The table lists the ionisation energy, electron affinity and band gap of 9 films with (100) faces, calculated with HSE06 in VASP. All structures used here had first been relaxed with PBE.

| crystal | crystal structure | film | ionisation energy (eV) | electron affinity (eV) | band gap (eV) |
|---|---|---|---|---|---|
| Pb5Te2Se3(100) | C2/m | 12.9 Å | 5.04 | 3.93 | 1.1 |
| Si2Sn(100) | C2/m | 18.5 Å, H-capped | 4.76 | 3.64 | 1.1 |
| Si3GeSn2(100) | Imm2 | 8.3 Å, H-capped | 4.84 | 3.42 | 1.4 |
| In2AsP(100) | Pmn2_1 | 8.6 Å | 5.48 | 3.83 | 1.6 |
| Mg2SiSnN4(100) | I-4 | 4.7 Å | 5.03 | 3.39 | 1.6 |
| Si3Ge2Sn(100) | Imm2 | 6.1 Å, H-capped | 5.02 | 3.23 | 1.8 |
| Al3Sb2P(100) | I-4m2 | 4.2 Å | 5.45 | 3.54 | 1.9 |
| BaHCl(100) | P4/nmm | 8.8 Å | 5.73 | 1.03 | 4.7 |
| SiO2(100) | P4_12_12 | 5.1 Å | 9.89 | 2.46 | 7.4 |

No crystal here exceeds SiO2(100) in ionisation energy, and none falls below Si2Sn(100). The ionisation energy and the band gap mostly rise together: crystals with a higher ionisation energy usually show a larger band gap. The tendency does not hold for Pb5Te2Se3(100) and Si3Ge2Sn(100). Although Pb5Te2Se3(100) has a higher ionisation energy (5.04 eV, compared with 5.02 eV), its band gap is smaller: 1.1 eV against 1.8 eV. Averaged over the 4 crystals that contain tin, the ionisation energy is 4.91 eV. Over the remaining crystals it is 6.32 eV.